### Calculated density, bulk modulus and Young's modulus of crystals of space group Pm

The table lists density, bulk modulus and Young's modulus for 9 crystals of space group Pm, calculated with PET-OMat-S in UPET 0.3.1.

```
crystal       density (g/cm³)  bulk modulus (GPa)  Young's modulus (GPa)
HfMoCN                  10.46                 255                  328.9
Nb2GaCoS2                6.71                 136                  157.4
CoNiRhRu                10.59                 220                  271.6
CaY2Te3Se                4.88                  35                   55.4
Ni5Pd3Si2Ge6             7.94                 132                  124.6
MgZnCd2Se4               4.75                  46                   46.2
Ta4NbWCN5               12.96                 307                  433.2
Al2Ga3In3As8             4.85                  56                   81.0
VPdSiGe                  7.06                 137                  161.2
```

Density ranges from 4.75 g/cm³ for MgZnCd2Se4 to 12.96 g/cm³ for Ta4NbWCN5. By and large, the crystals with the higher Young's modulus are also those with the higher density. Against this tendency, the Young's modulus of HfMoCN exceeds that of CoNiRhRu (328.9 GPa against 271.6 GPa), while its density is lower: 10.46 g/cm³ against 10.59 g/cm³.

Not all of these crystals are necessarily makeable, which these calculations cannot show. Some exist only on paper.